The values below are densities of states near the Fermi level of 14 crystals of four elements, computed with PW91 as implemented in GPAW. A prior relaxation with PBEsol provided the crystal structures for these calculations. Values of mean atomic mass follow from each formula and are not outputs of the calculations.

<table>
<tr><th>crystal</th><th>structure</th><th>mean atomic mass (u)</th><th>DOS within 0.2 eV of the Fermi level (states/eV per atom)</th></tr>
<tr><td>ZnCd2SnO4</td><td>P3m1</td><td>59.1</td><td>0.09</td></tr>
<tr><td>Cd2SnTeSe2</td><td>P3m1</td><td>104.8</td><td>0.14</td></tr>
<tr><td>GaInSbP</td><td>P3m1</td><td>84.3</td><td>0.16</td></tr>
<tr><td>Al2B2SbN3</td><td>P3m1</td><td>29.9</td><td>0.20</td></tr>
<tr><td>BaSrTa2O6</td><td>Fm-3m</td><td>68.3</td><td>0.22</td></tr>
<tr><td>CoPtSiGe</td><td>Pm</td><td>88.7</td><td>0.24</td></tr>
<tr><td>Ga2SbAs2P</td><td>I-4m2</td><td>73.7</td><td>0.42</td></tr>
<tr><td>Ni4CuAuSn2</td><td>R-3m</td><td>91.6</td><td>0.50</td></tr>
<tr><td>ZrPtSiGe</td><td>Pm</td><td>96.8</td><td>0.51</td></tr>
<tr><td>VAlSe2O2</td><td>Cmmm</td><td>44.6</td><td>0.60</td></tr>
<tr><td>BaSrRu2O6</td><td>Amm2</td><td>52.3</td><td>0.65</td></tr>
<tr><td>Mn6GeSnC2</td><td>P4/mmm</td><td>54.5</td><td>0.72</td></tr>
<tr><td>MnFePd3Pt3</td><td>Amm2</td><td>126.9</td><td>0.75</td></tr>
<tr><td>Fe6GeSnC2</td><td>P4/mmm</td><td>55.0</td><td>0.80</td></tr>
</table>

No clear tendency links the density of states near the Fermi level of these crystals to their mean atomic mass. The highest density of states near the Fermi level in the table belongs to Fe6GeSnC2 (0.80 states/eV per atom), the lowest to ZnCd2SnO4 (0.09 states/eV per atom).